VASP 6.6.1 calculations with LDA give the lattice parameter c and volume per atom listed here for 9 crystals of space group P-62m that contain germanium.

\begin{tabular}{lrr}
\hline
crystal & c (Å) & volume per atom (Å³) \\
\hline
Mn3Pd3SiGe2 & 3.395 & 13.7 \\
MnPdGe & 2.959 & 13.7 \\
Pd2Ge & 3.407 & 14.4 \\
Ti3Pd3Si2Ge & 3.711 & 14.5 \\
Hf3Cu4Ge2 & 3.925 & 14.7 \\
Pt2Ge & 3.442 & 15.0 \\
ScRuGe & 3.410 & 15.4 \\
HfRhGe & 3.873 & 15.8 \\
TmAgGe & 4.184 & 19.2 \\
\hline
\end{tabular}

TmAgGe has the largest lattice parameter c in the table, 4.184 Å, and MnPdGe the smallest, 2.959 Å. Where the volume per atom is larger, the lattice parameter c is usually larger too.

Compare ScRuGe and Ti3Pd3Si2Ge: the volume per atom is larger for ScRuGe (15.4 Å³, against 14.5 Å³), but the lattice parameter c is smaller (3.410 Å, against 3.711 Å). Split by whether they contain palladium, the crystals give mean lattice parameter c values of 3.368 Å (4 crystals) and 3.767 Å (the rest). LDA usually gives volumes slightly smaller than measured, and so densities slightly too high.